# Table of shear modulus, maximum zone-centre phonon frequency without LO shift and bulk modulus for crystals of space group Cm

For 18 crystals of space group Cm, the shear modulus, maximum zone-centre phonon frequency without LO shift and bulk modulus were calculated with SevenNet-0+D3(BJ), using SevenNet 0.13.0. The results are given in the table below.

<table>
<tr><th>crystal</th><th>shear modulus (GPa)</th><th>max. phonon at Γ, no LO shift (cm⁻¹)</th><th>bulk modulus (GPa)</th></tr>
<tr><td>ZnSn7O8</td><td>15.3</td><td>466.2</td><td>24.0</td></tr>
<tr><td>In6Se5S</td><td>10.6</td><td>262.9</td><td>29.5</td></tr>
<tr><td>Ga2In2SeS3</td><td>13.6</td><td>314.5</td><td>32.4</td></tr>
<tr><td>In3Se2S</td><td>13.3</td><td>268.5</td><td>34.6</td></tr>
<tr><td>MnZnCd2Te4</td><td>8.8</td><td>186.0</td><td>41.5</td></tr>
<tr><td>BiSb3Te5Se</td><td>12.3</td><td>166.5</td><td>42.7</td></tr>
<tr><td>Sb4Te5Se</td><td>12.2</td><td>169.4</td><td>44.4</td></tr>
<tr><td>Hf3SeS5</td><td>25.2</td><td>333.0</td><td>44.4</td></tr>
<tr><td>AlIn6As6P</td><td>19.1</td><td>341.1</td><td>53.2</td></tr>
<tr><td>W4Te3Se5</td><td>16.0</td><td>275.4</td><td>56.6</td></tr>
<tr><td>Zn5HgSe2S4</td><td>22.4</td><td>286.9</td><td>67.0</td></tr>
<tr><td>AlGaInP3</td><td>29.5</td><td>404.8</td><td>80.9</td></tr>
<tr><td>MgZrTa2O8</td><td>31.9</td><td>940.9</td><td>97.0</td></tr>
<tr><td>In2Cd3GeO8</td><td>24.0</td><td>709.7</td><td>113.9</td></tr>
<tr><td>ScGa2InO6</td><td>34.9</td><td>691.1</td><td>117.7</td></tr>
<tr><td>Sc2TiSiO7</td><td>53.5</td><td>966.4</td><td>131.2</td></tr>
<tr><td>In2SiGeO7</td><td>47.9</td><td>1047.4</td><td>132.9</td></tr>
<tr><td>Al2GaB3N6</td><td>112.3</td><td>1020.2</td><td>251.6</td></tr>
</table>

Among these crystals, the bulk modulus of Al2GaB3N6 is the highest, at 251.6 GPa. That of ZnSn7O8 is the lowest, at 24.0 GPa. Crystals with a higher bulk modulus tend to have a higher shear modulus as well. One exception concerns MnZnCd2Te4 and ZnSn7O8. The bulk modulus is higher for MnZnCd2Te4 (41.5 GPa) than for ZnSn7O8 (24.0 GPa), while the shear modulus of MnZnCd2Te4, at 8.8 GPa, is lower than that of ZnSn7O8, at 15.3 GPa. The 3 crystals that contain aluminium have a mean bulk modulus of 128.6 GPa, while the others have a mean of 67.3 GPa.